### Crystals that contain tin: calculated minimum direct gap, maximum zone-centre phonon frequency without LO shift and volume per atom

Using r2SCAN+rVV10 in the unnamed code, we calculate the minimum direct gap, maximum zone-centre phonon frequency without LO shift and volume per atom for each of 10 crystals that contain tin. The table shows the values. Calculations of this kind do not show whether all of these crystals can be made, and some exist only on paper.

```
crystal    structure  minimum direct gap (eV)  max. phonon at Γ, no LO shift (cm⁻¹)  volume per atom (Å³)
SnSiO4        P6_3mc                    3.744                                1170.1                 22.14
SnSiO4          Cmmm                    3.072                                 865.8                  9.79
HfGe2SnO6     P4/mmm                    1.980                                 832.2                 13.15
Sr2TiSnO6       I4/m                    3.667                                 815.2                 12.47
HfGeSn2O8         Pm                    2.901                                 812.8                 12.87
SiSnS4         P-4m2                    1.945                                 587.5                 23.28
TiSnSe2S2       P3m1                    0.490                                 346.9                 22.81
GeSnSe2       Pmc2_1                    1.210                                 222.6                 25.42
SnSe            Pnma                    1.154                                 193.2                 27.30
SnSb2Te4        R-3m                    0.399                                 168.4                 32.61
```

Sorting the rows by maximum zone-centre phonon frequency without LO shift shows that the minimum direct gap mostly grows along with it, so a higher maximum zone-centre phonon frequency without LO shift tends to mean a larger minimum direct gap. The tendency does not hold for SnSiO4 (Cmmm) and Sr2TiSnO6. Although SnSiO4 (Cmmm) has the higher maximum zone-centre phonon frequency without LO shift of the two, 865.8 cm⁻¹ against 815.2 cm⁻¹, its minimum direct gap of 3.072 eV is smaller than the 3.667 eV of Sr2TiSnO6. SnSb2Te4 gives the smallest minimum direct gap we find in this table, 0.399 eV, while SnSiO4 (P6_3mc) gives the largest minimum direct gap, 3.744 eV.